The table lists shear modulus, maximum zone-centre phonon frequency without LO shift and elastic constant C12 for 16 crystals that contain copper, calculated with EAM in LAMMPS. The column of mean atomic mass was taken from the formulas, not computed.

| crystal | shear modulus (GPa) | max. phonon at Γ, no LO shift (cm⁻¹) | mean atomic mass (u) | C12 (GPa) |
|---|---|---|---|---|
| Ni2CuPt12 (I4/m) | 73 | 194 | 168 | 223.4 |
| AlCuPt2 (I-4m2) | 60 | 283 | 120 | 179.8 |
| Ni2Cu7 (P-31m) | 56 | 235 | 62 | 109.4 |
| FeCo2Cu (P4/mmm) | 52 | 299 | 59 | 131.7 |
| CuAgPt (P3m1) | 51 | 207 | 122 | 131.8 |
| AlCuPt2 (P3m1) | 47 | 277 | 120 | 162.4 |
| CuAg (P3m1) | 46 | 243 | 86 | 124.7 |
| Co2CuAg (R3m) | 42 | 281 | 72 | 106.8 |
| Cu3Pd2 (R-3m) | 37 | 248 | 81 | 122.6 |
| Al2Co2Cu (R-3m) | 37 | 304 | 47 | 62.4 |
| FeCu (P4/mmm) | 34 | 267 | 60 | 44.5 |
| Mg2Cu3Au (R-3m) | 33 | 258 | 73 | 75.0 |
| Cu2Ag3 (P4/nmm) | 29 | 225 | 90 | 79.7 |
| AlNiCu3 (R3m) | 29 | 272 | 55 | 62.7 |
| Ti7Al4Cu3 (P4mm) | 27 | 286 | 45 | 51.1 |
| AlCuPt (half-Heusler) | 7 | 278 | 95 | 117.6 |

Of all entries, Ni2CuPt12 reaches the highest shear modulus (73 GPa), while AlCuPt has the lowest (7 GPa). As a rule, the entries with higher shear moduli also show higher elastic constants C12. Al2Co2Cu and AlCuPt go against this: Al2Co2Cu has the higher shear modulus (37 GPa against 7 GPa), yet its elastic constant C12 is lower, 62.4 GPa against 117.6 GPa.